This table collects calculated maximum gap near the Fermi level and maximum shift of a host atom for 13 point defects in crystals that contain germanium. The method throughout is PBEsol, and the program is VASP 6.6.1.

| crystal | crystal structure | defect | max. gap near the Fermi level (eV) | max. shift of a host atom (Å) |
|---|---|---|---|---|
| SiGeSn2O8 | Immm | O vacancy (next to 1 Si and 2 Sn), cell of 23 atoms | 1.15 | 0.18 |
| MgTi2GeO6 | R3 | Mg interstitial, cell of 41 atoms | 1.12 | 0.51 |
| SiGe3N4O2 | P1 | N vacancy (site 1 of 4), cell of 29 atoms | 1.55 | 0.23 |
| Si3Ge3N8 | P-6 | Ge-on-Si antisite, cell of 28 atoms | 3.17 | 0.09 |
| MgGeN2 | R3m | N vacancy (next to 3 Ge and 1 Mg), cell of 27 atoms | 0.68 | 0.06 |
| GeBiSbTe4 | – | Bi-on-Te antisite (next to 3 Bi), sheet, cell of 28 atoms | 0.48 | 0.11 |
| SiGeO4 | I4_1md | Si-on-Ge antisite, cell of 48 atoms | 3.03 | 0.08 |
| ScNbGe2O8 | I-4 | O vacancy (site 2 of 2), cell of 23 atoms | 1.93 | 0.41 |
| Zr2SiGeO8 | I-4 | O vacancy (next to 1 Ge), cell of 23 atoms | 2.75 | 0.34 |
| GeO2 | I-42d | He interstitial, cell of 25 atoms | 3.83 | 0.04 |
| Ge2SiN4 | Imma | N vacancy (next to 2 Ge and 2 Si), cell of 27 atoms | 1.25 | 0.13 |
| Si2GeN4 | I-42d | O interstitial, cell of 29 atoms | 2.67 | 0.52 |
| SiGeSnN4 | Cc | Li interstitial, cell of 29 atoms | 1.48 | 0.21 |

- Of the crystals listed, the He interstitial in GeO2 has the largest maximum gap near the Fermi level, at 3.83 eV, and the Bi-on-Te antisite in GeBiSbTe4 has the smallest maximum gap near the Fermi level, at 0.48 eV.
- Sorting the table by the maximum shift of a host atom leaves the maximum gap near the Fermi level without any clear pattern.
- The Mg interstitial in MgTi2GeO6 and the O interstitial in Si2GeN4 have nearly the same maximum shift of a host atom (0.51 Å and 0.52 Å), but clearly different maximum gaps near the Fermi level: 1.12 eV and 2.67 eV.